Surface energy and mean nearest-neighbour distance of films with (100) faces

The table lists the calculated surface energy and mean nearest-neighbour distance of 19 films with (100) faces, obtained with PBEsol in VASP 6.6.1.

| crystal | crystal structure | film | surface energy (J/m²) | mean nearest-neighbour distance (Å) |
|---|---|---|---|---|
| NaBF4(100) | Cmcm | 10.2 Å | 0.101 | 1.56 |
| Hg5Te4S(100) | Imm2 | 4.5 Å | 0.139 | 2.64 |
| CsAuO(100) | Cmcm | 8.7 Å | 0.235 | 2.32 |
| AlSb(100) | I-4m2 | 5.4 Å | 0.373 | 2.88 |
| Al4BSb5(100) | Imm2 | 4.2 Å | 0.543 | 2.46 |
| GaAlSb2(100) | P-4m2 | 6.5 Å | 0.628 | 2.66 |
| MgAs2O6(100) | P4_2/mnm | 6.7 Å | 0.638 | 1.80 |
| Al2O3(100) | C2/m | 22.9 Å | 0.757 | 1.79 |
| Al3Cu2Ag(100) | C2 | 4.5 Å | 0.800 | 2.61 |
| Ga2AsP(100) | P-4m2 | 5.9 Å | 0.823 | 2.38 |
| TiNbO4(100) | Cmmm | 9.9 Å | 0.959 | 1.92 |
| SnSiO4(100) | P-42_1m | 8.9 Å | 1.073 | 1.77 |
| InCo2Sb(100) | P2_1 | 9.9 Å | 1.334 | 2.50 |
| Al3NiPtRh(100) | Amm2 | 4.2 Å | 1.708 | 2.53 |
| Al3Ni2Ru(100) | Cmmm | 4.0 Å | 2.205 | 2.49 |
| CoCu(100) | P4/nmm | 3.6 Å | 2.243 | 2.36 |
| WP(100) | I4_1md | 9.6 Å | 2.534 | 2.40 |
| FeNi(100) | Pmmn | 7.5 Å | 2.676 | 2.39 |
| Nb3V(100) | Pmma | 6.4 Å | 2.736 | 2.58 |

No consistent connection between surface energy and mean nearest-neighbour distance appears in the table. The surface energy of GaAlSb2(100) (0.628 J/m²) is close to that of MgAs2O6(100) (0.638 J/m²), while the mean nearest-neighbour distance is 2.66 Å and 1.80 Å respectively. Among these crystals the mean nearest-neighbour distance is largest for AlSb(100) (2.88 Å) and smallest for NaBF4(100) (1.56 Å).